**Table of effective electron mass and mean nearest-neighbour distance for crystals of space group C2**

Below are effective electron mass and mean nearest-neighbour distance for 9 crystals of space group C2. All numbers come from PBEsol calculations run in the unnamed plane-wave code.

| crystal | electron mass (mₑ) | mean nearest-neighbour distance (Å) |
|---|---|---|
| Zn5Te2S3 | 0.125 | 2.386 |
| Al3InAs2N2 | 0.136 | 2.089 |
| Mg6TeS5 | 0.261 | 2.472 |
| K2Ag2SiGeO6 | 0.392 | 1.932 |
| Rb2Ag2SiGeO6 | 0.415 | 1.939 |
| Cs2Ag2SiGeO6 | 0.417 | 1.958 |
| LuScGe2O7 | 0.447 | 1.825 |
| SnSiO4 | 0.622 | 1.756 |
| Li2Nb2N3F3 | 1.473 | 1.894 |

At 1.473 mₑ, the effective electron mass of Li2Nb2N3F3 is the largest in the set, while Zn5Te2S3 sits at the bottom with 0.125 mₑ. A larger effective electron mass tends to come with a smaller mean nearest-neighbour distance in this set. Cs2Ag2SiGeO6 and K2Ag2SiGeO6 go against this: Cs2Ag2SiGeO6 has the larger effective electron mass (0.417 mₑ against 0.392 mₑ), yet its mean nearest-neighbour distance is larger, 1.958 Å against 1.932 Å. In K2Ag2SiGeO6 0.392 mₑ, Rb2Ag2SiGeO6 0.415 mₑ, Cs2Ag2SiGeO6 0.417 mₑ, only one element changes, moving down its group, and each step raises the effective electron mass.